# A table of effective electron mass, minimum direct gap and effective hole mass for crystals of space group Pnma

Below you will find 8 crystals of space group Pnma, together with their effective electron mass, minimum direct gap and effective hole mass. These numbers were calculated using GPAW and GLLB-SC. Note for beginners: the structures were not relaxed with the same method. That step was done beforehand with r2SCAN. The mean atomic mass is included for comparison. It follows from the formula rather than from the calculations.

| crystal | mean atomic mass (u) | electron mass (mₑ) | minimum direct gap (eV) | hole mass (mₑ) |
|---|---|---|---|---|
| NaTaO3 | 50.39 | 1.73 | 4.65 | 2.32 |
| KTaO3 | 53.61 | 1.37 | 4.30 | 2.05 |
| K2ZrO3 | 36.24 | 0.59 | 7.58 | 3.07 |
| CuSbSe2 | 85.81 | 0.47 | 1.47 | 1.08 |
| BiSeI | 138.28 | 0.36 | 2.84 | 1.08 |
| Bi2Se3 | 130.97 | 0.33 | 1.94 | 0.64 |
| CdSnO3 | 55.82 | 0.22 | 2.63 | 2.05 |
| As2Se3 | 77.35 | 0.20 | 1.32 | 0.42 |

There is a tendency here: the larger the effective electron mass, the larger the minimum direct gap. It does not hold for every pair. Compare CuSbSe2 with CdSnO3. Although CuSbSe2 has the larger effective electron mass of the two (0.47 mₑ and 0.22 mₑ), its minimum direct gap of 1.47 eV is smaller than the 2.63 eV of CdSnO3. The 4 crystals that contain selenium have a mean effective electron mass of 0.34 mₑ, while the rest have a mean of 0.98 mₑ.